## Results for crystals that contain tin: Young's modulus and formation energy

The Young's modulus and formation energy reported here for 14 crystals that contain tin are calculated values. They were obtained with CP2K, using LDA.

| crystal | structure | Young's modulus (GPa) | formation energy (eV/atom) |
|---|---|---|---|
| Ge5SnC6 | P31m | 367.15 | 0.479 |
| SiSnC2 | P3m1 | 323.06 | 0.448 |
| Si3Sn5 | P-43m | 94.62 | 0.128 |
| Si4GeSn3 | P2 | 109.11 | 0.125 |
| Ge2Sn | P3m1 | 98.42 | 0.057 |
| CdSnP2 | I-42d | 86.03 | -0.070 |
| Cd2Sn2AsP3 | C2 | 82.28 | -0.074 |
| CdSnAs2 | I-42d | 70.40 | -0.089 |
| CuAgHgSnSe4 | I-4 | 50.64 | -0.219 |
| GeSn2TeSe3 | Cm | 49.11 | -0.220 |
| Sn2TeSeS2 | P3m1 | 41.86 | -0.309 |
| CdSnTeSe | P4mm | 49.35 | -0.322 |
| GeSnS2 | P4/mmm | 96.07 | -0.371 |
| SnPb2TeS2 | C2/c | 78.23 | -0.444 |

Where the Young's modulus is higher, the formation energy is mostly higher too. An exception to this trend is GeSnS2: its Young's modulus is higher than that of CdSnAs2 (96.07 GPa vs 70.40 GPa), yet its formation energy is lower (-0.371 eV/atom vs -0.089 eV/atom). Si3Sn5 and GeSnS2 have nearly the same Young's modulus (94.62 GPa and 96.07 GPa), but their formation energies differ clearly (0.128 eV/atom and -0.371 eV/atom). The highest Young's modulus in the table is found for Ge5SnC6, at 367.15 GPa, and the lowest for Sn2TeSeS2, at 41.86 GPa. The 4 crystals that contain selenium have a mean Young's modulus of 47.74 GPa, whereas the mean for the remaining crystals is 140.54 GPa.